Elastic constant C33 and lattice parameter a for crystals of space group P3m1 that contain arsenic

Calculated values of elastic constant C33 and lattice parameter a follow for 7 crystals of space group P3m1 that contain arsenic. Method: LDA. Program: CP2K 2026.2.

| crystal | C33 (GPa) | a (Å) |
|---|---|---|
| AlIn2Sb2As | 101 | 4.39 |
| AlIn2SbAs2 | 111 | 4.28 |
| ZnPbAsP | 126 | 4.04 |
| ZnSnAsP | 136 | 3.99 |
| In3AsPN | 150 | 3.95 |
| Ga2AsP | 181 | 3.88 |
| InBAsP | 247 | 3.69 |

Every crystal ranked high in lattice parameter a ranks correspondingly low in elastic constant C33, and the two orders are exact mirror images. InBAsP has the highest elastic constant C33 in the table, at 247 GPa, and AlIn2Sb2As the lowest, at 101 GPa.